**A survey of band gaps in crystals of space group R3 that contain silicon**

Listed below are 17 crystals of space group R3 that contain silicon together with their band gaps, as calculated with mBJ in VASP 6.6.1. The crystal structures had been relaxed beforehand with PBEsol. The mean atomic mass is not a result of the calculations. It follows directly from the chemical formula.

```
crystal     mean atomic mass (u)  band gap (eV)
Os4Si3Ge                     115            0.5
Ru4Si3Ge                      70            0.2
Si3Pb3N8                      58            1.0
Hf3Si3N8                      52            3.9
Co4Si3Ge                      49            0.0
Fe3RuSi4                      48            0.3
Cd2SiSnO6                     47            3.6
Zn2SiSnO6                     37            4.2
Mg2HfSiO6                     35            6.9
Zr3Si3N8                      34            3.3
MgZnSiSnO6                    33            4.7
ZnCdSi2O6                     33            5.1
Al2SiSnO6                     30            2.7
Mg2SiSnO6                     29            5.4
ZnSi2GeO6                     29            5.3
Mg2SiGeO6                     25            6.6
Mg2TiSiO6                     22            4.7
```

Of the crystals in the table, Mg2HfSiO6 has the largest band gap, at 6.9 eV, and Co4Si3Ge the smallest, at 0.0 eV. On the whole, the mean atomic mass is lower in crystals whose band gap is larger, although not in every case. One exception is Mg2HfSiO6: its band gap of 6.9 eV is larger than that of Mg2TiSiO6 (4.7 eV), but its mean atomic mass, 35 u, is higher than the 22 u of Mg2TiSiO6.